### Crystals of space group P4/nmm: phonon-limited resistivity at 300 K, maximum zone-centre phonon frequency without LO shift, electron–phonon coupling constant and basal-plane product of resistivity and mean free path

Here are 6 crystals of space group P4/nmm with their phonon-limited resistivity at 300 K, maximum zone-centre phonon frequency without LO shift, electron–phonon coupling constant and basal-plane product of resistivity and mean free path. The values come from r2SCAN calculations run in the unnamed code.

<table>
<tr><th>crystal</th><th>resistivity from phonons at 300 K (μΩ cm)</th><th>max. phonon at Γ, no LO shift (cm⁻¹)</th><th>electron–phonon coupling λ</th><th>basal-plane product of resistivity and mean free path (×10⁻¹⁶ Ω m²)</th></tr>
<tr><td>ZrAg</td><td>16.2</td><td>212</td><td>0.28</td><td>12.2</td></tr>
<tr><td>TiCu</td><td>18.7</td><td>313</td><td>0.31</td><td>9.8</td></tr>
<tr><td>TiTaN</td><td>33.0</td><td>526</td><td>0.40</td><td>14.1</td></tr>
<tr><td>PtRh</td><td>8.4</td><td>233</td><td>0.40</td><td>4.1</td></tr>
<tr><td>PtRu</td><td>9.3</td><td>242</td><td>0.47</td><td>4.6</td></tr>
<tr><td>TaNbN</td><td>23.7</td><td>570</td><td>0.59</td><td>7.1</td></tr>
</table>

Going up in phonon-limited resistivity at 300 K, the maximum zone-centre phonon frequency without LO shift mostly goes up as well: a higher phonon-limited resistivity at 300 K tends to come with a higher maximum zone-centre phonon frequency without LO shift. A case that breaks the pattern is ZrAg. Its phonon-limited resistivity at 300 K is higher than that of PtRh (16.2 μΩ cm vs. 8.4 μΩ cm), and still its maximum zone-centre phonon frequency without LO shift is lower, 212 cm⁻¹ against 233 cm⁻¹ for PtRh. Of all the crystals listed, TaNbN has the highest maximum zone-centre phonon frequency without LO shift and ZrAg the lowest maximum zone-centre phonon frequency without LO shift: 570 cm⁻¹ and 212 cm⁻¹, respectively.